Tabulated are calculated distance to the site's neighbours and substitution energy (PBE, VASP) for 10 mercury-doped crystals.

| crystal | crystal structure | defect | mean distance to neighbours (Å) | substitution energy (eV) |
|---|---|---|---|---|
| LiF | I4/mmm | Hg-doped, +0.5% biaxial strain in the (001) plane, cell of 32 atoms | 2.53 | 6.62 |
| AlGa5As6 | P3m1 | Hg-doped, cell of 36 atoms | 2.63 | 1.51 |
| Mg3Au | P6_3/mmc | Hg-doped, cell of 32 atoms | 2.99 | 0.98 |
| Al4AsP3 | Amm2 | Hg-doped, cell of 32 atoms | 2.58 | 2.39 |
| GaPt | P2_13 | Hg-doped, cell of 32 atoms | 2.82 | 1.79 |
| InAuTeSe | R3m | Hg-doped, cell of 28 atoms | 2.88 | 0.34 |
| GaIn3As4 | R3m | Hg-doped, cell of 32 atoms | 2.65 | 1.22 |
| CrInH2O4 | Pm | Hg-doped, cell of 32 atoms | 2.35 | 3.47 |
| Al4Ga4Sb5As3 | Cm | Hg-doped, cell of 32 atoms | 2.73 | 0.88 |
| LiTaO3 | R3c | Hg-doped, cell of 40 atoms | 2.59 | 5.96 |

- Extremes of distance to the site's neighbours: Hg-doped Mg3Au at 2.99 Å and Hg-doped CrInH2O4 at 2.35 Å.
- Distance to the site's neighbours and substitution energy tend to move in opposite directions across the table.
- An exception is Hg-doped GaPt: its distance to the site's neighbours is larger than that of Hg-doped GaIn3As4 (2.82 Å against 2.65 Å), yet its substitution energy is higher (1.79 eV against 1.22 eV).
- The distance to the site's neighbours barely separates Hg-doped Al4AsP3 (2.58 Å) from Hg-doped LiTaO3 (2.59 Å), whereas the substitution energy does: 2.39 eV against 5.96 eV.

The defects are neutral, and their energies refer to atoms exchanged with the pure elements.